The ionisation energy and electron affinity reported here for 16 sheets that contain selenium are calculated values. They were obtained with VASP, using optB86b-vdW. All calculations were performed on structures previously relaxed with PBE+D3(BJ).

```
crystal	form	ionisation energy (eV)	electron affinity (eV)
HfSe2	parallel, Se over Se	6.26	5.70
GeSn3Se8	single layer	6.00	5.60
GaInSe2	single layer	5.96	4.36
ZrHfSe2S2	2 layers	5.83	5.45
BiSbSe3	single layer	5.82	5.11
GaInSeS	3 layers	5.82	4.91
Zr2Se3S	2 layers	5.77	5.45
W2SeS3	2 layers	5.64	4.29
InSe	3 layers	5.63	4.88
GaSe	3 layers	5.47	4.27
BiSbTeSe2	3 layers	5.42	4.95
Hf2TiSe6	single layer	5.40	5.36
MoSeS	2 layers	5.37	4.27
ZrSe3	single layer	5.34	5.08
WMoSe4	2 layers	5.18	4.07
WSeS	3 layers	5.12	4.05
```

Of the crystals listed, HfSe2 has the largest electron affinity (5.70 eV) and WSeS the smallest electron affinity (4.05 eV). The electron affinities and ionisation energies in the table are broadly correlated: crystals with a larger electron affinity mostly show a higher ionisation energy. An exception to this trend is Hf2TiSe6: its electron affinity is larger than that of GaInSe2 (5.36 eV vs 4.36 eV), yet its ionisation energy is lower (5.40 eV vs 5.96 eV).